Crystals of space group Pmn2_1, with calculated minimum optical phonon frequency, Young's modulus and Debye temperature

Calculations with SevenNet-l3i5 in SevenNet gave the minimum optical phonon frequency, Young's modulus and Debye temperature of 12 crystals of space group Pmn2_1, which are collected in the table.

| crystal | min. optical phonon at Γ (cm⁻¹) | Young's modulus (GPa) | elastic Debye temperature (K) |
|---|---|---|---|
| Cu2HgSiTe4 | 27.2 | 45.12 | 179.55 |
| BaCaH4 | 49.1 | 35.66 | 272.91 |
| TiMoSi2 | 103.0 | 168.04 | 454.42 |
| Ni2PI | 63.6 | 50.57 | 217.97 |
| ZrNbO4 | 81.5 | 173.54 | 494.92 |
| ZnNiB | 95.2 | 139.13 | 411.82 |
| TiSiO4 | 129.2 | 326.32 | 879.24 |
| Cu2HgSiO4 | 17.1 | 70.52 | 277.69 |
| Ir2SiGe | 71.1 | 128.61 | 254.27 |
| NiRuGe2 | 94.4 | 131.87 | 323.56 |
| LaAlNiSb | 42.2 | 71.70 | 243.55 |
| ZnAg2SiS4 | 31.9 | 47.47 | 244.57 |

The Debye temperature ranges from 179.55 K for Cu2HgSiTe4 to 879.24 K for TiSiO4. As a tendency, the crystals whose Young's modulus is higher also show a higher Debye temperature. An exception is found in Ni2PI and BaCaH4: the Young's modulus of Ni2PI is higher (50.57 GPa against 35.66 GPa), but its Debye temperature of 217.97 K is lower than the 272.91 K of BaCaH4. The mean Debye temperature is 550.62 K among the 3 crystals that contain oxygen and 289.18 K among the remainder.